Change in volume per atom, distance to the site's neighbours and maximum atomic spin moment of silicon-doped crystals

This exercise uses 6 silicon-doped crystals. Their change in volume per atom, distance to the site's neighbours and maximum atomic spin moment come from calculations with PBE in Quantum ESPRESSO.

```
crystal     crystal structure                      defect  change in volume (%)  mean distance to neighbours (Å)  max. spin moment of an atom (μB)
Ca2HN                   P-3m1  Si-doped, cell of 36 atoms                   6.1                             2.72                              0.28
AlF3                     Cmcm  Si-doped, cell of 24 atoms                   2.3                             1.89                              0.26
Al2O3                    R-3c  Si-doped, cell of 40 atoms                   1.4                             2.05                              0.18
NaNO3                     R32  Si-doped, cell of 45 atoms                   2.5                             1.58                              0.13
CsBe2BO3F2                R32  Si-doped, cell of 36 atoms                   2.2                             1.64                              0.09
Li2CN2                 I4/mmm  Si-doped, cell of 45 atoms                   5.2                             1.74                              0.08
```

The maximum atomic spin moment ranges from 0.08 μB for Si-doped Li2CN2 to 0.28 μB for Si-doped Ca2HN. The maximum atomic spin moment and the distance to the site's neighbours mostly rise together. A crystal with a larger maximum atomic spin moment usually has a larger distance to the site's neighbours. The trend fails for Si-doped NaNO3 and Si-doped Li2CN2. Their maximum atomic spin moment values are 0.13 μB and 0.08 μB. Their distance to the site's neighbours values are 1.58 Å and 1.74 Å. The distance to the site's neighbours of Si-doped NaNO3 is smaller, although its maximum atomic spin moment is larger.